Listed here are the maximum zone-centre phonon frequency without LO shift, minimum optical phonon frequency and c-axis thermal expansion coefficient at 300 K of 11 crystals of space group P-6m2. All values were obtained from PET-OMAD-S calculations run in UPET.

| crystal | max. phonon at Γ, no LO shift (cm⁻¹) | min. optical phonon at Γ (cm⁻¹) | c-axis thermal expansion coefficient at 300 K (×10⁻⁶/K) |
|---|---|---|---|
| NiCu3 | 277.91 | 80 | 16.44 |
| NiIr3 | 259.59 | 88 | 10.51 |
| Al3Pt | 337.47 | 101 | -6.88 |
| NiRh3 | 268.61 | 103 | 8.62 |
| NiRu2Mo | 245.92 | 103 | 7.98 |
| Ta2NbN3 | 604.03 | 116 | 4.53 |
| NiIrRu2 | 259.43 | 127 | 9.05 |
| ZrHfN2 | 635.56 | 151 | 11.28 |
| ZrMoC2 | 714.33 | 169 | 3.65 |
| TiWN2 | 624.35 | 214 | 4.80 |
| NbVN2 | 637.51 | 243 | 6.14 |

- The highest minimum optical phonon frequency in the table is found for NbVN2 (243 cm⁻¹), and the lowest minimum optical phonon frequency for NiCu3 (80 cm⁻¹).
- Maximum zone-centre phonon frequency without LO shift and minimum optical phonon frequency follow each other loosely: the crystals with a higher maximum zone-centre phonon frequency without LO shift are mostly those with a higher minimum optical phonon frequency.
- An exception is found for Al3Pt and NiIrRu2: Al3Pt has the higher maximum zone-centre phonon frequency without LO shift of the two (337.47 cm⁻¹ against 259.43 cm⁻¹), yet its minimum optical phonon frequency is lower (101 cm⁻¹ against 127 cm⁻¹).
- A further exception is found for NiCu3 and NiRu2Mo: NiCu3 has the higher maximum zone-centre phonon frequency without LO shift of the two (277.91 cm⁻¹ against 245.92 cm⁻¹), yet its minimum optical phonon frequency is lower (80 cm⁻¹ against 103 cm⁻¹).
- Of the crystals listed, 4 contain nitrogen. Their mean minimum optical phonon frequency is 181 cm⁻¹, against 110 cm⁻¹ for the remainder.